This table holds calculated product of resistivity and mean free path, basal-plane Drude plasma energy and c-axis phonon-limited resistivity at 300 K for 9 crystals that contain niobium. The method was r2SCAN, and the program was the unnamed code.

| crystal | structure | resistivity × mean free path (×10⁻¹⁶ Ω m²) | basal-plane Drude plasma energy (eV) | c-axis phonon-limited resistivity at 300 K (μΩ cm) |
|---|---|---|---|---|
| NbAl | I4_1/amd | 12.96 | 3.79 | 14.5 |
| NbNi3 | I4/mmm | 13.35 | 4.57 | 16.6 |
| NbRe2 | I4/mmm | 6.17 | 8.12 | 18.0 |
| TaNb2WC2 | P3m1 | 14.59 | 4.34 | 18.1 |
| NbVN2 | P-6m2 | 21.83 | 2.79 | 21.3 |
| ScNbC2 | R-3m | 27.64 | 3.47 | 25.8 |
| NbW2CN2 | P3m1 | 12.84 | 4.65 | 40.4 |
| Nb2SiC | P-6m2 | 20.96 | 3.40 | 119.9 |
| Nb2P3 | P-6m2 | 17.89 | 3.21 | 173.2 |

The basal-plane Drude plasma energy is highest for NbRe2 and lowest for NbVN2. The two values are 8.12 eV and 2.79 eV. In most cases, where the basal-plane Drude plasma energy is higher, the product of resistivity and mean free path is smaller. Not all pairs follow the trend. ScNbC2 has a higher basal-plane Drude plasma energy than Nb2P3 (3.47 eV vs. 3.21 eV). Its product of resistivity and mean free path is larger, though: 27.64 ×10⁻¹⁶ Ω m² vs. 17.89 ×10⁻¹⁶ Ω m².